# Results on band gaps for crystals of space group P-3m1

For 7 crystals of space group P-3m1, the band gaps have been calculated with SCAN, using VASP. The results are collected in the table below. Prior to these calculations, the crystal structures had been relaxed with r2SCAN. It should be stated that the mean atomic mass follows from the formula alone and is not a calculated quantity.

| crystal | band gap (eV) | mean atomic mass (u) |
|---|---|---|
| In2Au9Sn | 0.00 | 177 |
| In3Ag2Au3Pd4 | 0.00 | 131 |
| Hg2PbS3 | 0.00 | 117 |
| Cd3SeS2 | 0.17 | 80 |
| Ba4Nb2O9 | 3.45 | 59 |
| Sr4Nb2O9 | 3.46 | 45 |
| Ca4Nb2O9 | 3.50 | 33 |

For the series Ca4Nb2O9 3.50 eV, Sr4Nb2O9 3.46 eV, Ba4Nb2O9 3.45 eV, which changes one element down a group, the band gap diminishes at each step without interruption. Where the mean atomic mass is higher, the band gap is usually smaller. The 3 crystals that contain niobium have a mean band gap of 3.47 eV, compared with 0.04 eV for the others.